## Calculated volume per atom, effective electron mass and minimum optical phonon frequency of crystals that contain aluminium

Listed below are 11 crystals that contain aluminium. For each, the volume per atom, effective electron mass and minimum optical phonon frequency were calculated with r2SCAN, using the unnamed code.

| crystal | structure | volume per atom (Å³) | electron mass (mₑ) | min. optical phonon at Γ (cm⁻¹) |
|---|---|---|---|---|
| Al2Ga3InAs6 | P31m | 23.67 | 0.076 | 59.2 |
| Al2Au2SeS3 | C2 | 21.87 | 0.340 | 37.7 |
| LuAlGa2O6 | R3 | 10.14 | 0.329 | 142.2 |
| AlInCdO4 | R3m | 12.22 | 0.265 | 71.0 |
| Al7Sb2As4P | R3m | 24.31 | 0.349 | 36.9 |
| Al2In3P5 | R3m | 23.57 | 0.374 | 44.2 |
| AlGaCu2Te2Se2 | C2 | 24.50 | 0.119 | 60.3 |
| AlGaIn2N4 | Cm | 13.04 | 0.141 | 94.8 |
| YSc2AlN4 | R3m | 11.39 | 0.295 | 122.4 |
| AlIn4As2P3 | R3m | 25.69 | 0.072 | 35.6 |
| AlGaTe5 | I-4 | 33.02 | 0.429 | 69.5 |

The effective electron mass ranges from 0.072 mₑ for AlIn4As2P3 to 0.429 mₑ for AlGaTe5. The minimum optical phonon frequency varies without a clear pattern when the crystals are compared by effective electron mass. The 5 crystals that contain indium have a mean effective electron mass of 0.186 mₑ. The other crystals have a mean of 0.310 mₑ.